Calculated volume per atom, density of states near the Fermi level, degree of spin polarisation near the Fermi level and net spin moment per atom for crystals of space group P-4m2

We now look at 10 crystals of space group P-4m2. Their volume per atom, density of states near the Fermi level, degree of spin polarisation near the Fermi level and net spin moment per atom, as given below, come from PBE calculations carried out in VASP.

| crystal | volume per atom (Å³) | DOS within 0.2 eV of the Fermi level (states/eV per atom) | degree of spin polarisation (%) | net moment per atom (μB) |
|---|---|---|---|---|
| TiAlP2 | 21.546 | 0.77 | 67 | 0.22 |
| Mn2CuAuAs2 | 16.292 | 0.46 | 2 | 1.14 |
| VFeNi3Pt3 | 13.161 | 0.89 | 19 | 0.70 |
| Co4Ni3Mo | 11.308 | 1.09 | 68 | 0.70 |
| TiAlAs2 | 24.278 | 0.79 | 83 | 0.24 |
| La2CoCuSb4 | 24.928 | 0.69 | 36 | 0.15 |
| HoGa3Cd2Co | 19.521 | 0.82 | 37 | 0.53 |
| MnFeNi4Pt2 | 12.633 | 0.68 | 35 | 1.24 |
| Ca2FeMoBi4 | 26.583 | 0.63 | 17 | 0.32 |
| FeNi3CuPt3 | 13.070 | 0.87 | 34 | 0.75 |

Crystals with a larger net spin moment per atom mostly have a smaller volume per atom, although this is a tendency rather than a strict rule. Compare Mn2CuAuAs2 with Co4Ni3Mo. Although the net spin moment per atom of Mn2CuAuAs2 (1.14 μB) is larger than that of Co4Ni3Mo (0.70 μB), the volume per atom of Mn2CuAuAs2 (16.292 Å³) is larger than that of Co4Ni3Mo (11.308 Å³). For the 3 crystals that contain platinum, the mean net spin moment per atom comes to 0.90 μB. The remaining crystals average 0.47 μB. PBE usually gives volumes slightly larger than measured, and so densities slightly too low.